Films with (100) faces compared by surface energy and mean nearest-neighbour distance

These 11 films with (100) faces are listed with their surface energy and mean nearest-neighbour distance, which we calculated with PET-OMat-S in UPET.

```
crystal         crystal structure    film  surface energy (J/m²)  mean nearest-neighbour distance (Å)
CoNiPt(100)                P4/nmm   5.3 Å                   2.00                                 2.43
InNi2Bi(100)               Pmn2_1   8.1 Å                   0.84                                 2.56
Al2NiPt(100)               Pmn2_1   4.1 Å                   1.59                                 2.50
AlCuAg(100)                  C2/m   6.6 Å                   1.10                                 2.75
Pt2Si(100)                 I4/mmm   5.9 Å                   1.46                                 2.45
Pb4TeSeS2(100)               C2/m  14.1 Å                   0.35                                 2.83
TiSi(100)                    Pnma  16.3 Å                   2.27                                 2.48
Fe2PdPt(100)               I4/mmm   7.6 Å                   2.01                                 2.62
RhGe(100)                    Pnma   5.7 Å                   1.79                                 2.46
Si3GeC2(100)                I-4m2   9.8 Å                   1.09                                 1.96
YNiSi3(100)                  Cmmm   3.9 Å                   1.44                                 2.41
```

In this table, surface energy and mean nearest-neighbour distance show no clear relation. Averaged over the 4 crystals that contain platinum, the surface energy is 1.76 J/m², against 1.27 J/m² for the rest.